Calculations with PBE in PySCF give the maximum atomic spin moment and Fermi velocity for each of the 6 crystals of two elements in the table. The geometry of each crystal was taken from a previous relaxation with LDA.

| crystal | max. spin moment of an atom (μB) | mean Fermi velocity (×10⁵ m/s) |
|---|---|---|
| DyAs (rock salt) | 5.0 | 0.7 |
| GdSb (rock salt) | 7.0 | 7.7 |
| ErAs (rock salt) | 2.7 | 0.3 |
| EuGe2 (P6/mmm) | 7.0 | 5.9 |
| TbAs (rock salt) | 6.8 | 4.0 |
| GdAg (CsCl type) | 7.5 | 4.5 |

- Crystals with a higher Fermi velocity tend to have a larger maximum atomic spin moment as well, though not without exception.
- The trend does not hold for GdSb and GdAg. Although GdSb has the higher Fermi velocity, 7.7 ×10⁵ m/s compared with 4.5 ×10⁵ m/s, its maximum atomic spin moment of 7.0 μB is smaller than that of GdAg, 7.5 μB.
- Of the crystals in the table, GdSb has the highest Fermi velocity (7.7 ×10⁵ m/s) and ErAs has the lowest Fermi velocity (0.3 ×10⁵ m/s).